**Band gaps for a set of crystals of space group P3m1**

For 10 crystals of space group P3m1 I calculated the band gaps with PBEsol, running the calculations in Elk. The table lists the results. Note on the mean atomic mass: it is derived from the formula, not from the calculations.

| crystal | band gap (eV) | mean atomic mass (u) |
|---|---|---|
| Ga3InSb4 | 0.000 | 101.38 |
| LaZnAgAs2 | 0.262 | 92.40 |
| In3AsPN | 0.000 | 77.39 |
| AlInSbN | 0.000 | 69.39 |
| ZrNbN | 0.000 | 66.05 |
| SrCdSnH2 | 0.000 | 64.15 |
| Al6As5P | 1.289 | 47.29 |
| LiInS2 | 0.640 | 46.47 |
| LiGaS2 | 0.663 | 35.20 |
| LiAlS2 | 1.508 | 24.51 |

I see a steady fall of the band gap along LiAlS2 1.508 eV, LiGaS2 0.663 eV, LiInS2 0.640 eV, where a single element moves down a group. On the whole, a higher mean atomic mass goes with a smaller band gap in this table. LaZnAgAs2 has a higher mean atomic mass than ZrNbN (92.40 u against 66.05 u), yet its band gap is larger (0.262 eV against 0.000 eV). The mean band gap comes to 0.937 eV over the 3 crystals that contain sulfur, and to 0.222 eV over all others.